Gathered in the table are 13 point defects in crystals that contain aluminium, together with their change in volume per atom, distance to the site's neighbours and density of states near the Fermi level as calculated with VASP 6.6.1 using PBEsol.

| crystal | crystal structure | defect | change in volume (%) | mean distance to neighbours (Å) | DOS within 0.4 eV of the Fermi level (states/eV per atom) |
|---|---|---|---|---|---|
| Al2AsN | P3m1 | C-doped, cell of 36 atoms | -0.264 | 2.0239 | 0.13 |
| Mg4AlSb | R-3m | Li-doped, cell of 24 atoms | -0.541 | 3.0726 | 0.24 |
| BaAl4 | I4/mmm | Zn-doped, cell of 25 atoms | -0.913 | 2.6200 | 0.28 |
| Al6CoNi | P-6m2 | Fe-doped, cell of 32 atoms | -0.372 | 2.5639 | 0.30 |
| AlInCu | Ima2 | 25% Zn | -0.317 | 2.7744 | 0.36 |
| Al5Ni2 | I4/mmm | 10% Zn | -0.693 | 2.5328 | 0.36 |
| Al2GaInSb4 | P222 | 25% Cd | -0.417 | 3.0016 | 0.36 |
| Al3Ni5 | Cmmm | 10% Cu, −2% biaxial strain in the (001) plane | 0.691 | 2.5605 | 0.48 |
| Al2CoNi | Cmmm | Zn-doped, +0.5% biaxial strain in the (001) plane, cell of 32 atoms | 0.904 | 2.6721 | 0.54 |
| AlCo | CsCl type | Ru-doped, cell of 32 atoms | 1.096 | 2.4636 | 0.58 |
| Ti3AlC | Pm-3m | Ta-doped, cell of 40 atoms | 0.320 | 2.1270 | 0.68 |
| Al4NiCuW2 | P4/mmm | 25% Nb | 1.280 | 2.7430 | 0.72 |
| AlNiCuMo | Pmmm | 12.5% Ga | 0.005 | 2.6353 | 0.96 |

The data suggest that the density of states near the Fermi level is generally higher in crystals whose change in volume per atom is larger. A counterexample is provided by C-doped Al2AsN, whose change in volume per atom is larger than that of Al5Ni2 with 10% Zn (-0.264 % against -0.693 %) while its density of states near the Fermi level is lower (0.13 states/eV per atom against 0.36 states/eV per atom). Those 3 crystals in the table that contain cobalt show a mean change in volume per atom of 0.543 %, the rest one of -0.085 %. The largest change in volume per atom in the set belongs to Al4NiCuW2 with 25% Nb (1.280 %), and the smallest to Zn-doped BaAl4 (-0.913 %).